### Crystals that contain tin and their transverse speed of sound and estimated Vickers hardness

Each row is one of 8 crystals that contain tin, and the columns give its transverse speed of sound and estimated Vickers hardness as calculated with MACE-MPA-0 using MACE 0.3.16.

```
crystal       structure  transverse speed of sound (km/s)  estimated Vickers hardness (GPa)
SnC         zinc blende                             2.674                              7.29
Si2GeSn3N8           Pm                             3.095                              7.33
SiGe7Sn2            R3m                             2.386                              4.37
GeSn2C            P-4m2                             2.107                              4.03
Si5Sn              P2/m                             3.450                              5.69
Ge5Sn3C2           Imm2                             1.894                              3.13
Si3Ge2SnC2         P3m1                             2.994                              6.01
SiGeSn2          P2_1/m                             1.942                              2.85
```

- As a rule, the higher the estimated Vickers hardness, the higher the transverse speed of sound, though not without exceptions.
- An exception is SnC: its estimated Vickers hardness is higher than that of Si5Sn (7.29 GPa against 5.69 GPa), yet its transverse speed of sound is lower (2.674 km/s against 3.450 km/s).
- Take the 5 crystals that contain silicon. Their mean transverse speed of sound is 2.773 km/s, against 2.225 km/s for the others.
- Among these crystals, Ge5Sn3C2 has the lowest transverse speed of sound (1.894 km/s) and Si5Sn the highest (3.450 km/s).